**Values of density of states near the Fermi level, formation energy and mean nearest-neighbour distance in crystals of space group Pm that contain silver**

The table lists the density of states near the Fermi level, formation energy and mean nearest-neighbour distance of 9 crystals of space group Pm that contain silver, calculated with PBEsol in VASP.

| crystal | DOS within 0.2 eV of the Fermi level (states/eV per atom) | formation energy (eV/atom) | mean nearest-neighbour distance (Å) |
|---|---|---|---|
| LiAgH2O2 | 0.04 | −0.96 | 1.3611 |
| AgAu | 0.26 | −0.05 | 2.8508 |
| LiAg5Sn2 | 0.26 | −0.15 | 2.8847 |
| Cu3Ag2AuSn2 | 0.27 | −0.02 | 2.7520 |
| CuAg2Sn | 0.27 | 0.01 | 2.7656 |
| Ag5Au3 | 0.28 | −0.03 | 2.8515 |
| In2Ag2Au3Sb3 | 0.35 | 0.01 | 2.8164 |
| NiCu4Ag | 0.39 | 0.08 | 2.4936 |
| CoCu4Ag | 0.59 | 0.16 | 2.5073 |

Among the crystals listed, CoCu4Ag has the highest density of states near the Fermi level, at 0.59 states/eV per atom, and LiAgH2O2 the lowest density of states near the Fermi level, at 0.04 states/eV per atom. The density of states near the Fermi level and the formation energy tend to rise together in this table.

Ag5Au3 has a higher density of states near the Fermi level than CuAg2Sn (0.28 states/eV per atom against 0.27 states/eV per atom), yet its formation energy is lower, at −0.03 eV/atom against 0.01 eV/atom. A mean density of states near the Fermi level of 0.38 states/eV per atom applies to the 4 crystals that contain copper, while the rest average 0.24 states/eV per atom.